Calculations with PBEsol in Quantum ESPRESSO give the mean nearest-neighbour distance and density of 8 crystals that contain antimony, collected in the table below. Of all the numbers in the table, only the mean atomic mass is fixed by the formula instead of calculated.

```
crystal,structure,mean nearest-neighbour distance (Å),mean atomic mass (u),density (g/cm³)
AlGa4Sb5,I-4,2.64,91.47,5.322
MnNi2Sb,P4/mmm,2.55,73.52,8.884
MnNi2Sb,Pm-3m,2.52,73.52,8.843
Al2Ga2Sb3N,P-4m2,2.44,71.59,5.046
Al2Ga3SbAs4,R3m,2.47,68.46,4.740
K3Bi2SbO9,P4/mmm,2.22,53.40,6.221
Al4SbAsP2,Pmm2,2.43,45.82,3.311
Na6SbAsO8,P23,2.01,28.91,3.279
```

By and large, the larger the mean nearest-neighbour distance, the higher the mean atomic mass. Not every pair fits. With a mean nearest-neighbour distance of 2.47 Å, Al2Ga3SbAs4 is ahead of Al2Ga2Sb3N at 2.44 Å, but its mean atomic mass of 68.46 u is lower than the 71.59 u of Al2Ga2Sb3N. AlGa4Sb5 tops the list for mean nearest-neighbour distance with 2.64 Å, while Na6SbAsO8 comes last with 2.01 Å.